Calculated with PET-OMAD-S in UPET 0.3.1: Poisson's ratio, density, shear modulus and elastic constant C12 of 10 crystals of two elements.

\begin{tabular}{lrrrrr}
\hline
crystal & structure & Poisson's ratio & density (g/cm³) & shear modulus (GPa) & C12 (GPa) \\
\hline
CuMo3 & Cu3Au type & 0.3821 & 10.2 & 59.3 & 219 \\
Cu2Pt & cubic Laves & 0.3584 & 14.4 & 63.1 & 171 \\
VN & rock salt & 0.2941 & 6.4 & 153.4 & 168 \\
IrRu & P4/mmm & 0.2034 & 17.8 & 255.1 & 132 \\
Mg3Ag13 & P4mm & 0.3208 & 9.1 & 38.5 & 76 \\
Sc2Fe & I4/mcm & 0.3859 & 4.5 & 21.6 & 73 \\
LaS & rock salt & 0.3682 & 5.7 & 29.4 & 52 \\
Mg3Hg & Cu3Au type & 0.3662 & 5.5 & 15.3 & 47 \\
LiCd & Fd-3m & 0.3170 & 5.5 & 17.4 & 38 \\
LiBr & wurtzite & 0.3784 & 2.9 & 5.4 & 17 \\
\hline
\end{tabular}

- Density and shear modulus tend to rise together. A higher density usually comes with a higher shear modulus.
- Against the trend, CuMo3 has a higher density than VN, 10.2 g/cm³ against 6.4 g/cm³, and a shear modulus that is lower, 59.3 GPa against 153.4 GPa.
- 255.1 GPa for IrRu is the highest shear modulus listed. The lowest is 5.4 GPa, for LiBr.